This table holds the longitudinal speed of sound, Poisson's ratio and c-axis thermal expansion coefficient at 300 K of 7 crystals that contain antimony. All values were computed in UPET at the PET-OMAD-S level.

| crystal | structure | longitudinal speed of sound (km/s) | Poisson's ratio | c-axis thermal expansion coefficient at 300 K (×10⁻⁶/K) |
|---|---|---|---|---|
| Al2SbP | R-3m | 5.31 | 0.3091 | 76.6 |
| GaSb | R-3m | 3.74 | 0.2838 | -12.3 |
| AlSb | wurtzite | 4.56 | 0.2811 | -0.1 |
| GaAlSb2 | P3m1 | 4.14 | 0.2707 | 2.0 |
| AlBSb2 | R3m | 4.75 | 0.2652 | 19.7 |
| AlGa2Sb3 | P3m1 | 4.07 | 0.2627 | 5.0 |
| B3SbAs2 | I-4m2 | 6.51 | 0.2043 | 5.7 |

The c-axis thermal expansion coefficient at 300 K and the longitudinal speed of sound tend to go together. A larger c-axis thermal expansion coefficient at 300 K usually comes with a higher longitudinal speed of sound. AlGa2Sb3 and AlSb go the other way. Although the c-axis thermal expansion coefficient at 300 K of AlGa2Sb3 is larger (5.0 ×10⁻⁶/K versus -0.1 ×10⁻⁶/K), its longitudinal speed of sound of 4.07 km/s is lower than the 4.56 km/s found for AlSb. Taking only the 3 crystals that contain gallium, the mean longitudinal speed of sound comes to 3.98 km/s, against 5.28 km/s for the remaining ones. Of the crystals in the table, B3SbAs2 has the highest longitudinal speed of sound, 6.51 km/s, and GaSb the lowest, 3.74 km/s.